**Reading a table of density of states near the Fermi level and work function for films with (11-20) faces**

Each row of the table is one of 12 films with (11-20) faces, and the columns give the density of states near the Fermi level and work function. These values were obtained by calculation with WC in GPAW 26.7.0. Before these calculations, the crystal structures had been relaxed with a different method, r2SCAN.

\begin{tabular}{lrrrr}
\hline
crystal & crystal structure & film & DOS within 0.2 eV of the Fermi level (states/eV per atom) & work function (eV) \\
\hline
PtRu(11-20) & WC type & 4.1 Å & 1.9 & 5.191 \\
TaN(11-20) & WC type & 4.4 Å & 1.0 & 4.207 \\
TiTaC(11-20) & P3m1 & 7.6 Å & 0.8 & 3.442 \\
CaSi2(11-20) & R-3m & 7.6 Å & 0.6 & 3.538 \\
NiTeSe(11-20) & P3m1 & 9.3 Å & 0.5 & 4.812 \\
In2TeSe(11-20) & R-3m & 6.4 Å & 0.5 & 4.548 \\
SrAlSi(11-20) & P-6m2 & 10.6 Å & 0.4 & 3.617 \\
GePb3C2(11-20) & P3m1 & 7.8 Å & 0.4 & 4.109 \\
Al3NiPt(11-20) & P3m1 & 8.2 Å & 0.4 & 4.790 \\
GePb2C(11-20) & R3m & 6.1 Å & 0.3 & 3.197 \\
AgAu(11-20) & WC type & 4.3 Å & 0.3 & 4.953 \\
Si3C(11-20) & P3m1 & 10.1 Å & 0.1 & 4.603 \\
\hline
\end{tabular}

Knowing the work function of a crystal in this table tells you little about its density of states near the Fermi level. Of all the crystals listed, PtRu(11-20) has the highest density of states near the Fermi level and Si3C(11-20) the lowest density of states near the Fermi level, with 1.9 states/eV per atom and 0.1 states/eV per atom.